### Data set of crystals that contain tin: Debye temperature and Poisson's ratio

The table below gives Debye temperature and Poisson's ratio for 11 crystals that contain tin, calculated with PET-OMAD-S using UPET 0.3.1.

```
crystal              elastic Debye temperature (K)  Poisson's ratio
HfTi3Ni4Sn4 (P-43m)                         372.83             0.27
CuAuSn2 (P-3m1)                             204.23             0.35
ZnCuAgSnTe4 (Ama2)                          166.45             0.36
GeSnS2 (P4/mmm)                             285.97             0.32
Ge7Sn (Pmn2_1)                              286.35             0.26
Si4GeSn3 (Cmm2)                             290.14             0.30
Si3Ge4Sn2C (Imm2)                           281.95             0.35
Mg4Si3SnN8 (R3m)                            635.19             0.29
CdSnBiP (R3m)                               148.92             0.36
Si3Ge3SnC (Pmm2)                            374.52             0.28
SiSn3 (P-4m2)                               210.16             0.31
```

As a rule, the Debye temperature is lower where the Poisson's ratio is higher. This is a tendency, not a strict law. Mg4Si3SnN8 and Ge7Sn are an example where the tendency fails: the Poisson's ratio of Mg4Si3SnN8 is higher (0.29 against 0.26), and still its Debye temperature, 635.19 K, is higher than the 286.35 K found for Ge7Sn. Mg4Si3SnN8 has the highest Debye temperature in the table, at 635.19 K. The lowest Debye temperature belongs to CdSnBiP, at 148.92 K.